## Computed density and volume per atom for crystals that contain tungsten

Below: density and volume per atom for 17 crystals that contain tungsten, as calculated with PBEsol in Quantum ESPRESSO 7.5. The column for mean atomic mass came from the chemical formula alone, not from any calculation.

```
crystal            density (g/cm³)  mean atomic mass (u)  volume per atom (Å³)
TaW (P2_1/m)                 18.38                 182.4                  16.5
TaRu3W4 (P4/mmm)             16.77                 152.4                  15.1
TaW2CN2 (Amm2)               15.73                  98.1                  10.4
TiTaW2 (Pmmm)                15.44                 149.1                  16.0
W2MoN3 (P-62c)               13.97                  84.3                  10.0
TaCo6W (P-6m2)               13.21                  89.8                  11.3
WMo5 (P4/mmm)                11.96                 110.6                  15.4
VWN2 (P-6m2)                 11.78                  65.7                   9.3
Ir3WO8 (Immm)                11.40                  74.0                  10.8
Zr3HfW2N6 (P-3m1)            11.12                  75.3                  11.2
W5Te8 (C2/m)                 10.66                 149.2                  23.3
TaWMoP3 (R3)                 10.51                  92.3                  14.6
TiWSn4 (Fdd2)                 9.42                 117.8                  20.8
WGeO4 (P4/mmm)                9.27                  53.4                   9.6
HfWSn2O8 (Pmmm)               8.19                  60.6                  12.3
Nb2RuWO8 (Pmmm)               7.38                  49.9                  11.2
WMoO6 (Amm2)                  5.57                  47.0                  14.0
```

The volume per atom was largest for W5Te8 (23.3 Å³) and smallest for VWN2 (9.3 Å³). Crystals with a higher mean atomic mass mostly had a larger volume per atom as well.

W2MoN3 and WMoO6 were one exception. Although W2MoN3 had the higher mean atomic mass (84.3 u, against 47.0 u for WMoO6), its volume per atom of 10.0 Å³ was smaller than the 14.0 Å³ of WMoO6. For the 4 crystals that contain nitrogen, the mean volume per atom came to 10.2 Å³. For the remaining crystals it came to 14.7 Å³. The volume per atom of TiTaW2 (16.0 Å³) differed clearly from that of W5Te8 (23.3 Å³), even though their mean atomic mass was nearly equal (149.1 u and 149.2 u).